Below are 12 crystals of space group P4/mmm. Their density and density of states near the Fermi level come from calculations with r2SCAN, run in VASP.

| crystal | density (g/cm³) | DOS within 0.2 eV of the Fermi level (states/eV per atom) |
|---|---|---|
| Ba2TaBiO6 | 7.9 | 0.088 |
| KSrNb2O6 | 5.2 | 0.179 |
| Ca2IrSnO6 | 6.4 | 0.236 |
| BaSrTa2O6 | 8.4 | 0.244 |
| ScP2S4I | 3.1 | 0.269 |
| Al3Co2Ru | 6.9 | 0.336 |
| CaGe2Sn | 5.7 | 0.409 |
| GaInTe2 | 6.5 | 0.430 |
| LuYTl6 | 11.8 | 0.448 |
| NbAlCu2 | 7.4 | 0.588 |
| NaCuO2 | 4.4 | 0.672 |
| RhIr | 17.5 | 1.098 |

Put the density column next to the density of states near the Fermi level column and no pattern appears. In this set there is no clear link between them. Of all the crystals here, RhIr has the highest density of states near the Fermi level, with 1.098 states/eV per atom. The lowest density of states near the Fermi level is found for Ba2TaBiO6, with 0.088 states/eV per atom.